The table lists Debye temperature, bulk modulus and minimum optical phonon frequency for 16 crystals of space group Pmm2. All values were calculated with MACE-MPA-0 in MACE.

| crystal | elastic Debye temperature (K) | bulk modulus (GPa) | min. optical phonon at Γ (cm⁻¹) |
|---|---|---|---|
| Ba10Al10InPb | 202.71 | 29.33 | 26.63 |
| Ba10Al10InSb | 211.15 | 30.20 | 32.97 |
| Ba2LaCu2BiO7 | 340.12 | 94.47 | 40.86 |
| Ti2NbCo8Cu | 433.05 | 200.19 | 46.39 |
| Co3Ag3Sn2 | 239.16 | 87.32 | 54.06 |
| TaPtIrW | 320.43 | 299.54 | 56.31 |
| MgZnPI | 201.54 | 31.70 | 62.50 |
| Co7W | 428.06 | 217.59 | 73.51 |
| Ta2WMoP4 | 466.23 | 219.29 | 74.78 |
| FeCo7 | 434.27 | 178.66 | 79.39 |
| Co6NiPt | 430.33 | 208.09 | 88.66 |
| TiNbCN | 560.06 | 274.53 | 129.95 |
| ZnFeCo2Ni4 | 457.02 | 181.06 | 133.48 |
| ZrHfNb2N4 | 613.36 | 309.43 | 141.81 |
| WMoN2 | 623.96 | 439.13 | 152.14 |
| CrMoN2 | 719.51 | 345.81 | 169.76 |

- Where the Debye temperature is higher, the minimum optical phonon frequency is usually higher too.
- The tendency does not hold for Ba2LaCu2BiO7 and MgZnPI. Ba2LaCu2BiO7 has a higher Debye temperature (340.12 K vs. 201.54 K). Its minimum optical phonon frequency is nonetheless lower (40.86 cm⁻¹ vs. 62.50 cm⁻¹).
- The 4 crystals that contain nitrogen have a mean minimum optical phonon frequency of 148.41 cm⁻¹. The others average 64.13 cm⁻¹.
- The minimum optical phonon frequency ranges from 26.63 cm⁻¹ for Ba10Al10InPb to 169.76 cm⁻¹ for CrMoN2.